## Data set: crystals that contain cadmium and their minimum direct gap and effective electron mass

The minimum direct gap and effective electron mass of 8 crystals that contain cadmium are given below. These values come from calculations with PBE in SIESTA. Before these calculations, all structures had been relaxed with r2SCAN. One column is not a calculated result. The mean atomic mass follows from the formula of each crystal.

```
crystal	structure	minimum direct gap (eV)	electron mass (mₑ)	mean atomic mass (u)
MgCdSiGeO6	R3	2.7	0.31	33
Mg3Zn2Cd3O8	Pmm2	1.1	0.20	42
Cd2SiSnO6	R3	1.8	0.22	47
MgHfCdGeO6	R3	3.1	0.33	48
ZnCdW2O8	P2	3.0	1.76	56
Zn2CdSe3	P3m1	1.0	0.09	80
Cs2CdPbBr6	P4/mmm	2.1	0.31	106
ZnCd5Te6	P31m	0.9	0.07	116
```

Look at the column for the effective electron mass. Its largest entry, 1.76 mₑ, is that of ZnCdW2O8. Its smallest entry, 0.07 mₑ, is that of ZnCd5Te6. There is a general trend between the minimum direct gap and the effective electron mass. It is not strict, but a larger minimum direct gap mostly means a larger effective electron mass. MgHfCdGeO6 and ZnCdW2O8 run against this tendency. Although MgHfCdGeO6 has the larger minimum direct gap (3.1 eV, compared with 3.0 eV for ZnCdW2O8), its effective electron mass of 0.33 mₑ is smaller than the 1.76 mₑ of ZnCdW2O8.